Results for crystals with the bcc structure: density of states near the Fermi level, lattice parameter a and Fermi velocity

I computed the density of states near the Fermi level, lattice parameter a and Fermi velocity for 8 crystals with the bcc structure with PBE, using CP2K, and collect the results in the following table.

| crystal | DOS within 0.2 eV of the Fermi level (states/eV per atom) | a (Å) | mean Fermi velocity (×10⁵ m/s) |
|---|---|---|---|
| Al | 0.43 | 3.228 | 16.351 |
| Pt | 1.01 | 3.166 | 6.575 |
| Pd | 1.35 | 3.149 | 4.585 |
| Co | 1.40 | 2.809 | 3.477 |
| Ca | 1.54 | 4.386 | 3.256 |
| Ir | 1.58 | 3.108 | 4.210 |
| V | 1.80 | 3.003 | 3.918 |
| Hf | 1.97 | 3.548 | 3.754 |

Among these crystals, the lattice parameter a of Ca is largest, at 4.386 Å, while that of Co is smallest, at 2.809 Å. The density of states near the Fermi level and the lattice parameter a do not appear to be related in any clear way here.